### Point defects in crystals that contain carbon: computed distance to the site's neighbours, substitution energy, change in volume per atom and density of states near the Fermi level

The table lists the distance to the site's neighbours, substitution energy, change in volume per atom and density of states near the Fermi level of 14 point defects in crystals that contain carbon, which we calculate with LDA in VASP.

| crystal | crystal structure | defect | mean distance to neighbours (Å) | substitution energy (eV) | change in volume (%) | DOS within 0.4 eV of the Fermi level (states/eV per atom) |
|---|---|---|---|---|---|---|
| Zr4CdSnC2 | P-6m2 | Pb-doped, cell of 32 atoms | 3.199 | 0.458 | 0.39 | 0.487 |
| ZrHfCN | P3m1 | S-doped, cell of 36 atoms | 2.433 | 1.814 | 2.45 | 0.314 |
| NbCrAlC | P6_3mc | Cl-doped, cell of 32 atoms | 2.319 | 2.251 | 2.67 | 0.606 |
| NbW2C2N | P3m1 | S-doped, cell of 24 atoms | 2.314 | 2.213 | 3.45 | 0.177 |
| SiGe2C | R3m | P-doped, cell of 28 atoms | 2.302 | -0.232 | -0.14 | 0.164 |
| Ti2CN | R-3m | P-doped, cell of 28 atoms | 2.289 | 1.611 | 3.70 | 0.327 |
| Hf2InC | P6_3/mmc | O-doped, cell of 32 atoms | 2.250 | -3.451 | -0.84 | 0.279 |
| HfNbCN | R3m | Ti-doped, cell of 28 atoms | 2.193 | 0.279 | -1.18 | 0.311 |
| TiNb3Al2C2 | P3m1 | B-doped, cell of 32 atoms | 2.185 | 0.522 | 0.57 | 0.352 |
| TaNbCN | R3m | B-doped, cell of 28 atoms | 2.179 | 0.170 | 0.49 | 0.316 |
| TaNb3CN3 | P4mm | Ti-doped, cell of 32 atoms | 2.155 | -1.560 | -0.67 | 0.406 |
| HfTi2CN2 | P-3m1 | V-doped, cell of 24 atoms | 2.134 | 1.324 | -0.75 | 0.328 |
| VC | rock salt | B-doped, cell of 32 atoms | 2.097 | 0.207 | 0.55 | 0.529 |
| SiC | I4/mmm | B-doped, +2% biaxial strain in the (001) plane, cell of 32 atoms | 2.066 | 0.917 | 0.78 | 0.170 |

The largest value of the substitution energy belongs to Cl-doped NbCrAlC (2.251 eV) and the smallest to O-doped Hf2InC (-3.451 eV). The substitution energy and the change in volume per atom tend to move together: where the substitution energy is higher, the change in volume per atom is usually larger too. V-doped HfTi2CN2 departs from this tendency. Its substitution energy is higher than that of B-doped VC (1.324 eV against 0.207 eV), but its change in volume per atom is smaller (-0.75 % against 0.55 %). Each defect is neutral, and its energy takes the pure elements as the source and sink of the exchanged atoms.